# Crystals that contain chromium: elastic constant C11, Grüneisen parameter and Poisson's ratio from calculations

The table below lists 7 crystals that contain chromium with their elastic constant C11, Grüneisen parameter and Poisson's ratio. All of these values come from PET-OMAD-S calculations run in UPET 0.3.1.

| crystal | structure | C11 (GPa) | Grüneisen parameter at 300 K | Poisson's ratio |
|---|---|---|---|---|
| CaCrO4 | I4_1/amd | 138.1 | 0.874 | 0.3168 |
| VCr | CsCl type | 339.9 | 1.786 | 0.4173 |
| Cr3Sn | Pm-3n | 372.0 | 2.024 | 0.2972 |
| CrSi2 | P6_422 | 402.4 | 1.620 | 0.2147 |
| CrSi2 | P6_222 | 402.5 | 1.621 | 0.2144 |
| Cr3Si | Pm-3n | 480.4 | 1.565 | 0.2359 |
| CrB | I4_1/amd | 502.3 | 1.438 | 0.2063 |

The Poisson's ratio spans from 0.2063 for CrB up to 0.4173 for VCr. In general, a higher elastic constant C11 comes with a lower Poisson's ratio in this table, with some exceptions. One pair that breaks the pattern is VCr and CaCrO4. The elastic constant C11 of VCr is 339.9 GPa and that of CaCrO4 is 138.1 GPa, yet the Poisson's ratio of VCr, 0.4173, is higher than the 0.3168 of CaCrO4. The 3 crystals that contain silicon have a mean Poisson's ratio of 0.2217. For the rest, the mean is 0.3094.